Table of maximum zone-centre phonon frequency without LO shift, minimum optical phonon frequency, volume per atom and density of states near the Fermi level for crystals that contain lanthanum

For 8 crystals that contain lanthanum, the maximum zone-centre phonon frequency without LO shift, minimum optical phonon frequency, volume per atom and density of states near the Fermi level were calculated with PBEsol in VASP and collected in the table below.

| crystal | structure | max. phonon at Γ, no LO shift (cm⁻¹) | min. optical phonon at Γ (cm⁻¹) | volume per atom (Å³) | DOS within 0.2 eV of the Fermi level (states/eV per atom) |
|---|---|---|---|---|---|
| LaZrN2 | R-3m | 534.1 | 124 | 14.24 | 0.26 |
| LaTiAl4 | P6/mmm | 374.9 | 118 | 19.65 | 0.61 |
| LaNi2 | P6/mmm | 244.8 | 105 | 18.38 | 1.09 |
| La3YN | Pm-3m | 232.9 | 76 | 27.10 | 1.04 |
| La3ScN | Pm-3m | 258.0 | 76 | 26.34 | 1.11 |
| La2Hg | I4/mmm | 98.3 | 69 | 29.87 | 1.29 |
| La3YC | Pm-3m | 139.4 | 61 | 28.87 | 1.62 |
| La3Zn | Cu3Au type | 87.7 | -53 | 28.52 | 1.12 |

A higher density of states near the Fermi level mostly went together with a lower minimum optical phonon frequency. Not every crystal followed this tendency. LaNi2, with a density of states near the Fermi level of 1.09 states/eV per atom, had a higher density of states near the Fermi level than La3YN (1.04 states/eV per atom), yet its minimum optical phonon frequency of 105 cm⁻¹ was higher than the 76 cm⁻¹ of La3YN.

A negative entry among the tabulated phonon frequencies marked an imaginary mode and meant that the structure was not stable in this form.